**Table of change in volume per atom and distance to the site's neighbours for point defects in crystals that contain sulfur**

Table 1 lists the change in volume per atom and distance to the site's neighbours of 11 point defects in crystals that contain sulfur. I calculated all values with r2SCAN+D3(BJ) in the unnamed code.

| crystal | crystal structure | defect | change in volume (%) | mean distance to neighbours (Å) |
|---|---|---|---|---|
| CuCSN | R3m | 12.5% Cd | 4.231 | 2.205 |
| CdS | wurtzite | Lu-doped, cell of 36 atoms | 1.640 | 2.546 |
| Hf2TeSe2S | P3m1 | 5.56% I | 0.686 | 2.947 |
| Sb2S3 | Pnma | Pb-doped, cell of 40 atoms | −0.012 | 2.804 |
| WMoSe2S2 | P3m1 | P-doped, cell of 36 atoms | −0.376 | 2.395 |
| Hf2SeS3 | P3m1 | As-doped, cell of 24 atoms | −0.457 | 2.632 |
| MoS2 | R3m | 5.56% As | −0.682 | 2.530 |
| InSbS | C2/m | O-doped, cell of 36 atoms | −0.895 | 2.133 |
| HfS2 | CdI2 type | Si-doped, cell of 27 atoms | −1.622 | 2.736 |
| SnS2 | P6_3mc | 25% Se | −1.693 | 2.538 |
| PtS2 | CdI2 type | 25% V | −1.857 | 2.395 |

I see no systematic connection between the change in volume per atom and the distance to the site's neighbours in these data. I find a clear difference in change in volume per atom between Lu-doped CdS and SnS2 with 25% Se, 1.640 % against −1.693 %, even though their distances to the site's neighbours are close at 2.546 Å and 2.538 Å.